Calculated formation energy and band gap of crystals of space group P2 that contain antimony

The formation energy and band gap given here for 8 crystals of space group P2 that contain antimony were obtained by calculation, with PBEsol as the method and VASP 6.6.1 as the code. The mean atomic mass listed here is derived from the formula, not computed by the workflow.

| crystal | mean atomic mass (u) | formation energy (eV/atom) | band gap (eV) |
|---|---|---|---|
| AuSbTe2O8 | 58.5 | -0.8281 | 0.66 |
| Ge2Sb | 89.0 | 0.1828 | 0.00 |
| K5NaSb2O8 | 36.9 | -1.6398 | 1.87 |
| Li6SbAsO8 | 22.9 | -1.9292 | 3.28 |
| K6BiSbO8 | 43.3 | -1.5030 | 1.15 |
| GeSn7Sb4 | 115.9 | 0.0275 | 0.00 |
| Sn2Sb | 119.7 | 0.0053 | 0.00 |
| Ge7SnSb4 | 92.8 | 0.1636 | 0.00 |

The two properties tend to move in opposite directions: where the mean atomic mass is higher, the band gap is usually smaller. The 4 crystals that contain oxygen have a mean band gap of 1.74 eV, while the remaining crystals average 0.00 eV.

Whether every crystal listed here can actually be made is not something these calculations reveal, and some are known only as hypothetical structures.